## Sheets that contain antimony: calculated mean nearest-neighbour distance and minimum direct gap

The mean nearest-neighbour distance and minimum direct gap of 10 sheets that contain antimony were calculated with PBE+D3(BJ), using VASP 6.6.1, and are collected in the table.

| crystal | form | mean nearest-neighbour distance (Å) | minimum direct gap (eV) |
|---|---|---|---|
| SbPO4 | 2 layers | 1.628 | 4.16 |
| Cd2SbPS6 | single layer | 2.303 | 1.61 |
| Sb2S2IBr | 2 layers | 2.671 | 1.67 |
| BiSbS3 | turned 180°, S over Bi | 2.734 | 0.67 |
| Bi2Sb2Se3S3 | single layer | 2.793 | 1.08 |
| Sb2TeSe2 | parallel, Se over Te | 2.904 | 0.52 |
| Bi2Sb2Te4SeS | 2 layers | 2.935 | 0.45 |
| ScBi2SbTe6 | single layer | 2.968 | 1.25 |
| Bi2Sb4Te6Se3 | 2 layers | 2.989 | 0.50 |
| Bi3SbTe4Se2 | 2 layers | 2.991 | 0.52 |

With 2.991 Å, Bi3SbTe4Se2 shows the largest mean nearest-neighbour distance of the crystals listed, whereas SbPO4 shows the smallest mean nearest-neighbour distance, 1.628 Å. Across the table, minimum direct gap and mean nearest-neighbour distance tend to run in opposite directions: crystals with a larger minimum direct gap mostly have a smaller mean nearest-neighbour distance. Bi3SbTe4Se2 and Bi2Sb2Te4SeS run counter to this trend. The minimum direct gap is 0.52 eV for Bi3SbTe4Se2 and 0.45 eV for Bi2Sb2Te4SeS, whereas the mean nearest-neighbour distance is 2.991 Å and 2.935 Å, so that the mean nearest-neighbour distance of Bi3SbTe4Se2 is larger despite its larger minimum direct gap.